Below are electron affinity, band gap, ionisation energy and surface energy of 11 films that contain boron. None of the values is measured. They were computed in GPAW with r2SCAN.

```
crystal          crystal structure    film  electron affinity (eV)  band gap (eV)  ionisation energy (eV)  surface energy (J/m²)
NaBF4(001)                    Cmcm   3.5 Å                     1.0            8.6                     9.6                  0.183
AlBN2(11-20)                   R3m   7.1 Å                     2.4            2.6                     5.0                  1.418
RbBSe3(001)                 P2_1/c   5.9 Å                     3.0            1.9                     4.9                  0.225
Al2B3As5(100)                   C2  12.4 Å                     3.7            1.0                     4.8                  1.556
Al2InBP4(11-20)               P3m1   7.5 Å                     3.9            1.6                     5.5                  0.460
B3SbAs2(11-20)                P3m1   3.5 Å                     4.1            1.4                     5.4                  0.970
InBP2(11-20)                   R3m   3.6 Å                     4.1            1.4                     5.5                  0.191
AlGaBAs3(11-20)               P3m1   9.6 Å                     4.3            0.9                     5.2                  0.578
B2Te5(100)                    I4/m  11.5 Å                     4.5            0.8                     5.3                  0.225
BP(110)                zinc blende   9.6 Å                     5.0            0.7                     5.8                  2.088
GaB2As3(100)                  Imm2   5.4 Å                     5.3            0.2                     5.6                  1.022
```

The largest band gap belongs to NaBF4(001), at 8.6 eV. The smallest belongs to GaB2As3(100), at 0.2 eV. The electron affinity and the band gap tend to move in opposite directions. Crystals with a larger electron affinity mostly have a smaller band gap. Not every pair fits. For B3SbAs2(11-20), the electron affinity is 4.1 eV, larger than the 3.7 eV of Al2B3As5(100). Its band gap of 1.4 eV is larger than the 1.0 eV of Al2B3As5(100).